## Germanium-doped crystals that contain sulfur: gap between filled and empty levels and substitution energy

Values for gap between filled and empty levels and substitution energy of 9 germanium-doped crystals that contain sulfur come from PBEsol calculations run in the unnamed code.

```
crystal	crystal structure	defect	gap between filled and empty levels (eV)	substitution energy (eV)
InBiS3	–	Ge-doped, sheet, cell of 35 atoms	0.23	1.20
ZnCu2SiS4	Pmn2_1	Ge-doped, cell of 32 atoms	1.05	0.89
Ga2S3	Cc	Ge-doped, cell of 30 atoms	0.00	1.88
CdS	wurtzite	Ge-doped, cell of 36 atoms	0.67	1.48
CuInS2	I-42d	Ge-doped, cell of 32 atoms	0.02	2.16
Ag5PS4Cl2	Amm2	Ge-doped, cell of 48 atoms	0.00	0.42
ZnS	zinc blende	Ge-doped, cell of 32 atoms	1.27	2.25
InS	–	Ge-doped, sheet, cell of 36 atoms	0.00	1.43
Ga2Ag2TeS3	C2	Ge-doped, cell of 32 atoms	0.00	1.58
```

Sorting by the substitution energy does not sort the gap between filled and empty levels in any clear way.

Defect energies here are for neutral defects, with atoms exchanged with the pure elements.